For 9 point defects in crystals that contain copper, we calculated the distance to the site's neighbours and change in volume per atom with PET-OMat-S, using UPET. The results are collected in the table below.

| crystal | crystal structure | defect | mean distance to neighbours (Å) | change in volume (%) |
|---|---|---|---|---|
| NiCu | R-3m | 12.5% Au | 2.5701 | 4.015 |
| GaCuTe2 | I-42d | 25% Sn, +2% biaxial strain in the (001) plane | 2.9097 | 3.134 |
| Al2NiCu | P4/mmm | 12.5% Pt | 2.6079 | 0.951 |
| InCuAgPt | Pmmm | 12.5% Au | 2.8985 | 0.713 |
| Al4NiCu2Ru | Cmmm | 12.5% Pd | 2.7542 | 0.639 |
| Co3Ni4Cu3 | P3m1 | 16.7% Fe | 2.4945 | 0.366 |
| Cu2ZnSnSe4 | I-42m | Mo-doped, cell of 40 atoms | 2.4441 | −0.989 |
| Cu2GeSe3 | Imm2 | P-doped, cell of 30 atoms | 2.2479 | −1.272 |
| NaTiCu3Se4 | P-43m | Mg-doped, cell of 36 atoms | 2.5657 | −1.677 |

- The change in volume per atom is largest for NiCu with 12.5% Au (4.015 %) and smallest for Mg-doped NaTiCu3Se4 (−1.677 %).
- On the whole, the distance to the site's neighbours rises with the change in volume per atom.
- Compare NiCu with 12.5% Au and InCuAgPt with 12.5% Au. NiCu with 12.5% Au has the larger change in volume per atom, 4.015 % against 0.713 %, yet the distance to the site's neighbours of NiCu with 12.5% Au, at 2.5701 Å, is smaller than the 2.8985 Å of InCuAgPt with 12.5% Au.
- The mean change in volume per atom is −1.313 % among the 3 entries that contain selenium and 1.636 % among those that do not.